Table of shear modulus, density and mean nearest-neighbour distance for crystals of four elements

Calculated values only: shear modulus, density and mean nearest-neighbour distance of 7 crystals of four elements, obtained with MACE at the MACE-MPA-0 level.

\begin{tabular}{lrrrr}
\hline
crystal & structure & shear modulus (GPa) & density (g/cm³) & mean nearest-neighbour distance (Å) \\
\hline
TiNb2CN2 & I4mm & 141.46 & 7.11 & 2.13 \\
LuYZr2O7 & Imma & 87.47 & 6.34 & 2.15 \\
AlGa2As2N & Imm2 & 36.64 & 4.93 & 2.15 \\
Hf2TiTaSi4 & Pmmm & 45.22 & 8.82 & 2.63 \\
Mg2CdAsP & Pmm2 & 25.05 & 4.22 & 2.68 \\
Ba2CoAgAs2 & Pmm2 & 26.18 & 6.10 & 2.77 \\
NaLi2TlTe3 & P4/mmm & 8.69 & 4.42 & 2.99 \\
\hline
\end{tabular}

The mean nearest-neighbour distance mostly runs against the shear modulus here, with some exceptions. Not every pair fits. Hf2TiTaSi4 has 45.22 GPa for the shear modulus and AlGa2As2N has 36.64 GPa, but the mean nearest-neighbour distance of Hf2TiTaSi4 (2.63 Å) is larger than that of AlGa2As2N (2.15 Å). Averaged over the 3 crystals that contain arsenic, the shear modulus is 29.29 GPa, against 70.71 GPa for the rest. At 141.46 GPa, the shear modulus of TiNb2CN2 is the highest in the set, while NaLi2TlTe3 sits at the bottom with 8.69 GPa.